The change in volume per atom and maximum gap near the Fermi level of point defects in crystals that contain selenium from calculation

The table lists the change in volume per atom and maximum gap near the Fermi level of 16 point defects in crystals that contain selenium, calculated with r2SCAN+D3(BJ) in VASP.

\begin{tabular}{lrrrr}
\hline
crystal & crystal structure & defect & change in volume (\%) & max. gap near the Fermi level (eV) \\
\hline
HgSe & P3\_221 & S-doped, cell of 24 atoms & -0.65 & 1.1 \\
BiSbTeSe2 & Cm & P-doped, cell of 30 atoms & -1.85 & 0.5 \\
Sb2Se3 & Pnma & I-doped, cell of 40 atoms & 2.12 & 0.8 \\
Mo4Se5S3 & Cm & 10\% P & -1.54 & 0.4 \\
Sn3Se4S2 & P-3m1 & As-doped, cell of 36 atoms & -0.46 & 0.2 \\
SnSeS & P2\_1/m & I-doped, cell of 24 atoms & 3.73 & 1.0 \\
W2Te2SeS & P3m1 & Br-doped, cell of 24 atoms & -0.15 & 0.4 \\
Sn2Se3S & P2/m & Br-doped, cell of 24 atoms & 1.81 & 0.7 \\
ZrSnSe2S2 & P3m1 & As-doped, cell of 24 atoms & -1.41 & 0.3 \\
W2TeSe2S & P3m1 & 5.56\% P & -0.37 & 0.4 \\
Sn2SeS3 & P3m1 & As-doped, cell of 24 atoms & -0.10 & 0.5 \\
ZrHfSe2S2 & P-3m1 & Cl-doped, cell of 24 atoms & -1.15 & 0.9 \\
GaSe & P-6m2 & 6.25\% Ir & -4.13 & 0.9 \\
GaIn3Se2S2 & Pm & 12.5\% Br & 0.58 & 1.0 \\
Ga2SeS & R3m & As-doped, cell of 32 atoms & -0.32 & 1.3 \\
Mo2TeSe3 & P3m1 & Sc-doped, cell of 24 atoms & 1.44 & 0.3 \\
\hline
\end{tabular}

The values gave no indication of a clear link between the change in volume per atom and the maximum gap near the Fermi level.